Crystals of three elements: volume per atom, band gap and density

The table lists the volume per atom, band gap and density of 13 crystals of three elements, all calculated with r2SCAN+D3(BJ) in GPAW.

| crystal | structure | volume per atom (Å³) | band gap (eV) | density (g/cm³) |
|---|---|---|---|---|
| Na2HF | P4/mmm | 12.539 | 4.3 | 2.2 |
| Ga3AlN4 | P3m1 | 11.295 | 2.8 | 5.4 |
| Cs3AuTe | P6_3/mmc | 61.042 | 2.3 | 3.9 |
| Ga2SeS | C2/m | 23.126 | 1.7 | 4.5 |
| Al2SbP | P-4m2 | 24.324 | 1.0 | 3.5 |
| ZrSnS4 | P2/m | 22.909 | 0.3 | 4.1 |
| B6PN5 | P-6m2 | 10.167 | 0.2 | 2.3 |
| TaIrTe4 | Pmn2_1 | 26.418 | 0.0 | 9.3 |
| TiPtTe4 | P2/m | 26.644 | 0.0 | 7.8 |
| PtWTe4 | P2_1/m | 26.341 | 0.0 | 9.3 |
| Hg4TeS3 | P3m1 | 28.049 | 0.0 | 7.6 |
| NbW3Se8 | Pm | 20.982 | 0.0 | 8.4 |
| TiWSe4 | Pmma | 21.173 | 0.0 | 7.2 |

In most cases, a larger band gap went with a lower density. One counterexample was Ga3AlN4, whose band gap of 2.8 eV was larger than that of B6PN5, at 0.2 eV. Its density, 5.4 g/cm³, was nevertheless higher than the 2.3 g/cm³ found for B6PN5. Averaged over the 3 crystals that contain tungsten, the band gap was 0.0 eV. For the rest it was 1.3 eV.